This table collects calculated change in volume per atom and distance to the site's neighbours for 10 point defects in crystals that contain tellurium, obtained with PBE+D3(BJ) in GPAW 26.7.0.

| crystal | crystal structure | defect | change in volume (%) | mean distance to neighbours (Å) |
|---|---|---|---|---|
| NbWTeS3 | P3m1 | Se-doped, cell of 24 atoms | 1.7 | 2.5715 |
| BiSb3Te5Se | R3m | I-doped, cell of 30 atoms | 1.1 | 3.1920 |
| W4Te3Se5 | P3m1 | Bi-doped, cell of 36 atoms | 1.1 | 2.8545 |
| ReMoTeS3 | P3m1 | Sb-doped, cell of 24 atoms | 0.1 | 2.7930 |
| Zr2AlAsTe2 | P-4m2 | 25% Ge | 0.0 | 2.7794 |
| WTeSe | P-6m2 | Mo-doped, cell of 24 atoms | -0.1 | 2.6957 |
| WTeS | P-6m2 | Bi-doped, cell of 24 atoms | -0.1 | 2.8723 |
| Ga3InTeSe3 | P1 | Si-doped, cell of 32 atoms | -0.4 | 2.4123 |
| BiTe | P-3m1 | 5.56% Se | -1.0 | 3.2008 |
| CrSiTe3 | R-3 | Ga-doped, cell of 30 atoms | -1.6 | 2.5541 |

The largest change in volume per atom in the table belongs to Se-doped NbWTeS3 (1.7 %), the smallest to Ga-doped CrSiTe3 (-1.6 %). No clear tendency links the change in volume per atom of these crystals to their distance to the site's neighbours. A mean change in volume per atom of 0.7 % holds for the 4 crystals that contain tungsten, and a mean of -0.3 % for all others.